The table lists lattice parameter a, shear modulus and elastic constant C13 for 6 crystals of space group P-4m2 that contain carbon. All values were calculated with PBE in CP2K 2026.2.

| crystal | a (Å) | shear modulus (GPa) | C13 (GPa) |
|---|---|---|---|
| NbSiC2 | 3.21 | 51.5 | 142 |
| HfSiC2 | 3.30 | 48.3 | 126 |
| Si3C | 3.44 | 83.9 | 82 |
| Ge3C | 3.66 | 61.5 | 52 |
| GeSn2C | 3.99 | 37.9 | 45 |
| GePb2C | 4.11 | 14.4 | 39 |

GePb2C has the largest lattice parameter a in the table: 4.11 Å. NbSiC2 has the smallest: 3.21 Å. No pair of crystals breaks the reversal between the order by elastic constant C13 and the order by lattice parameter a.